## Distance to the site's neighbours and change in volume per atom of point defects in crystals that contain gallium

What follows is a table of distance to the site's neighbours and change in volume per atom for 15 point defects in crystals that contain gallium, computed with PBE in VASP 6.6.1.

\begin{tabular}{lrrrr}
\hline
crystal & crystal structure & defect & mean distance to neighbours (Å) & change in volume (\%) \\
\hline
GaInSb2 & P3m1 & Ti-doped, cell of 36 atoms & 2.7111 & -0.7 \\
GaAl3As4 & Pm & 16.7\% Ge & 2.5387 & 1.8 \\
Al2Ga3Sb3As2 & R3m & 11.1\% Ge & 2.7040 & 0.9 \\
GaIn3N4 & P3m1 & 6.25\% C & 2.1753 & 0.4 \\
AlGaInAs3 & P3m1 & Mg-doped, cell of 24 atoms & 2.5766 & -1.1 \\
Al2Ga3InP6 & P3m1 & 16.7\% Si & 2.3311 & -0.5 \\
Ga4SbP3 & P-43m & Ge-doped, cell of 32 atoms & 2.4680 & 0.8 \\
Ga3AlN4 & Pm & 8.33\% Sn & 2.1313 & 3.0 \\
Ga8AsP7 & F-43m & 7.14\% Si & 2.4043 & 0.5 \\
Ga2In3As2P3 & R3m & 16.7\% Si & 2.6421 & 0.6 \\
Ga5Sb4P & R3m & 20\% Ge & 2.7388 & 2.6 \\
GaB2Sb2As & P3m1 & Zn-doped, cell of 24 atoms & 2.4851 & 3.3 \\
AlGa5Sb3P3 & P3m1 & 20\% Ge & 2.5366 & 1.3 \\
GaInAs2 & P-4m2 & 12.5\% Ge & 2.5590 & 0.2 \\
GaIn2As2P & Imm2 & Ti-doped, cell of 30 atoms & 2.5146 & -1.1 \\
\hline
\end{tabular}

Knowing the change in volume per atom of a crystal here tells you little about its distance to the site's neighbours. If you separate out the 6 crystals that contain antimony, their mean distance to the site's neighbours is 2.6073 Å, compared with 2.4303 Å for the rest. Of the crystals in the table, Ga5Sb4P with 20% Ge has the largest distance to the site's neighbours (2.7388 Å) and Ga3AlN4 with 8.33% Sn the smallest distance to the site's neighbours (2.1313 Å).